The table below contains 10 crystals of space group I4/mmm, together with their shear modulus, bulk modulus and Drude plasma energy as calculated in VASP with PBEsol.

| crystal | shear modulus (GPa) | bulk modulus (GPa) | Drude plasma energy (eV) |
|---|---|---|---|
| Hf3C2N | 208.26 | 268.62 | 5.69 |
| Hf2TiC3 | 186.15 | 253.84 | 3.19 |
| Nb2W3 | 111.05 | 263.33 | 7.32 |
| CaRh2P2 | 79.98 | 151.00 | 3.04 |
| ZrCu2Si2 | 74.79 | 157.02 | 3.12 |
| Pt2Si | 68.69 | 230.84 | 7.21 |
| V3Pd2 | 61.82 | 200.74 | 4.56 |
| Ag3Pt | 43.61 | 152.82 | 6.55 |
| RbO2 | 7.50 | 25.87 | 2.11 |
| Ba | 6.40 | 9.31 | 3.04 |

Of all crystals listed, Nb2W3 has the highest Drude plasma energy (7.32 eV), while RbO2 has the lowest (2.11 eV). The bulk modulus broadly follows the Drude plasma energy: where the Drude plasma energy is higher, the bulk modulus is mostly higher too. The tendency does not hold for every pair. For Ag3Pt, the Drude plasma energy is higher than for Hf2TiC3 (6.55 eV and 3.19 eV), but the bulk modulus is lower (152.82 GPa and 253.84 GPa).